We calculated the bulk modulus, shear modulus, mean nearest-neighbour distance and formation energy of 12 crystals of 5 elements with MACE-MPA-0, using MACE 0.3.16, and list them in the following table.

```
crystal        structure  bulk modulus (GPa)  shear modulus (GPa)  mean nearest-neighbour distance (Å)  formation energy (eV/atom)
Ba4NbRuPb2O12     I4/mmm                 102                57.16                               2.2369                       -2.16
Sr4Ti2NbSnO12     I4/mmm                 160                92.90                               2.1372                       -2.98
Ta3NbV2AsP5           Cm                 197               119.06                               2.4619                       -0.79
Co2PdPtSi2Ge2         Pm                 161                67.17                               2.3573                       -0.45
ZrSi4GeSn2O16       Fmmm                 214               114.93                               1.8698                       -2.28
LiLaZrTiO6          P2/m                 164                91.85                               2.0972                       -3.17
LaLuTaAsO8            Cm                 157                74.59                               1.9590                       -2.86
Zn2AlGa2InO8          Pm                 160                59.07                               1.9609                       -1.99
HfSiGeSnO8           P-1                 211               115.44                               1.8745                       -2.42
Al6Ni2PtRh2Ir       I4mm                 196                72.92                               2.5458                       -0.89
Mg2Zn2TeSe2S     P-42_1m                  49                20.55                               2.4904                       -0.92
Mn2Cu4PtSnS8        Amm2                  69                17.13                               2.3050                       -0.36
```

A larger mean nearest-neighbour distance mostly goes with a higher formation energy, though not in every case. LiLaZrTiO6 runs against this trend: its mean nearest-neighbour distance is larger than that of ZrSi4GeSn2O16 (2.0972 Å against 1.8698 Å), yet its formation energy is lower (-3.17 eV/atom against -2.28 eV/atom). Grouping the crystals by whether they contain oxygen gives a mean formation energy of -2.55 eV/atom for the 7 that do and -0.68 eV/atom for the others. LiLaZrTiO6 sits at the bottom of the formation energy range with -3.17 eV/atom, and Mn2Cu4PtSnS8 at the top with -0.36 eV/atom.